The table below lists the effective electron mass, effective hole mass, minimum direct gap and density of 8 crystals that contain gallium, calculated with rev-vdW-DF2 in VASP.

```
crystal	electron mass (mₑ)	hole mass (mₑ)	minimum direct gap (eV)	density (g/cm³)
GaBN2 (P-62m)	0.397	1.17	2.39	3.918
AlGa2B3N6 (R3)	0.520	1.17	2.23	3.430
AlGa2N3 (Cmcm)	0.211	0.43	1.80	5.296
Ga2Ge4O11 (P-1)	0.370	3.77	1.75	4.072
Ga2B2AsN3 (Pmm2)	0.547	1.19	1.48	4.092
Ga2SeS (C2/m)	0.136	0.27	0.94	4.435
GaTe (C2/m)	0.126	0.23	0.67	5.375
Ga2TeS (R3m)	0.193	0.35	0.59	4.732
```

Crystals with a higher density tend to have a smaller effective electron mass, although the relation is not strict. The tendency does not hold for AlGa2N3 and Ga2SeS: with 5.296 g/cm³ the density of AlGa2N3 is higher than the 4.435 g/cm³ of Ga2SeS, while the effective electron mass of AlGa2N3, 0.211 mₑ, is larger than that of Ga2SeS, 0.136 mₑ. No crystal in the table exceeds the density of GaTe, which is 5.375 g/cm³, and none falls below that of AlGa2B3N6, which is 3.430 g/cm³. Averaged over the 3 crystals that contain boron, the density is 3.813 g/cm³. For the others, the average is 4.782 g/cm³. For Ga2Ge4O11 and Ga2B2AsN3, the density values of 4.072 g/cm³ and 4.092 g/cm³ are nearly equal, whereas the effective electron mass values of 0.370 mₑ and 0.547 mₑ are not.